For 6 crystals of space group P6/mmm that contain lithium, the density of states near the Fermi level and volume per atom given below were obtained from r2SCAN calculations performed in VASP 6.6.1.

\begin{tabular}{lrr}
\hline
crystal & DOS within 0.2 eV of the Fermi level (states/eV per atom) & volume per atom (Å³) \\
\hline
LiC6 & 0.151 & 8.40 \\
LiCu2 & 0.281 & 12.34 \\
LiCu5 & 0.284 & 13.48 \\
LiPt3B & 0.290 & 14.33 \\
CaLi5 & 0.539 & 25.14 \\
BaLi2 & 0.709 & 38.35 \\
\hline
\end{tabular}

The volume per atom of BaLi2, 38.35 Å³, is the largest volume per atom in the set. At the other end lies LiC6, with 8.40 Å³. Without exception, the order of the crystals by volume per atom matches their order by density of states near the Fermi level.